### Young's modulus and mean nearest-neighbour distance, computed for crystals that contain manganese

Listed here are 8 crystals that contain manganese with their Young's modulus and mean nearest-neighbour distance. The values come from calculations with MACE-MPA-0+D3(BJ), run in MACE 0.3.16.

| crystal | structure | Young's modulus (GPa) | mean nearest-neighbour distance (Å) |
|---|---|---|---|
| SrMnSeO6 | P312 | 126.40 | 1.91 |
| MnGa2O4 | spinel | 151.88 | 2.03 |
| BaMgMnO3 | Imm2 | 130.88 | 2.20 |
| CsRbMnHgF6 | P4_2/mmc | 68.09 | 2.35 |
| MnCdSe2 | Cm | 29.39 | 2.56 |
| HfMnIrGe | F-43m | 89.43 | 2.69 |
| MnPbI2Cl2 | P2/m | 25.05 | 2.74 |
| MnBi2Te2Se2 | R-3m | 47.29 | 2.85 |

In most cases, a crystal whose mean nearest-neighbour distance is larger has a lower Young's modulus. MnGa2O4 runs against this tendency: its mean nearest-neighbour distance of 2.03 Å is larger than that of SrMnSeO6 (1.91 Å), yet its Young's modulus, 151.88 GPa, is higher than the 126.40 GPa of SrMnSeO6. Averaged over the 3 crystals that contain oxygen, the Young's modulus is 136.39 GPa, against 51.85 GPa for the rest. The Young's modulus ranges from 25.05 GPa for MnPbI2Cl2 to 151.88 GPa for MnGa2O4.